## Calculated elastic constant C12, density and shear modulus for crystals that contain titanium

Entries: 9 crystals that contain titanium. For each, elastic constant C12, density and shear modulus as calculated with MACE-MPA-0 (MACE 0.3.16).

| crystal | C12 (GPa) | density (g/cm³) | shear modulus (GPa) |
|---|---|---|---|
| TiWC (P3m1) | 182.25 | 10.89 | 110.9 |
| TiAlCuPt (F-43m) | 160.14 | 9.51 | 36.9 |
| EuTi2PbO6 (P4/mmm) | 116.82 | 7.39 | 96.4 |
| ZrTi2MoN4 (P4/mmm) | 245.56 | 6.62 | 99.2 |
| TiInO3 (cubic perovskite) | 170.25 | 5.73 | 69.7 |
| Mg2HfTiO6 (R3) | 122.00 | 5.49 | 78.8 |
| TiSbO3 (R3m) | 92.94 | 5.22 | 34.6 |
| Ti6NO2 (P-31m) | 109.93 | 5.02 | 99.1 |
| Ti3AlC2 (P6_3/mmc) | 101.06 | 4.24 | 103.9 |

Crystals with a higher density mostly have a higher elastic constant C12 as well. TiAlCuPt and ZrTi2MoN4 go against the trend. Density: 9.51 g/cm³ and 6.62 g/cm³. Elastic constant C12: 160.14 GPa and 245.56 GPa, so the elastic constant C12 of TiAlCuPt is lower.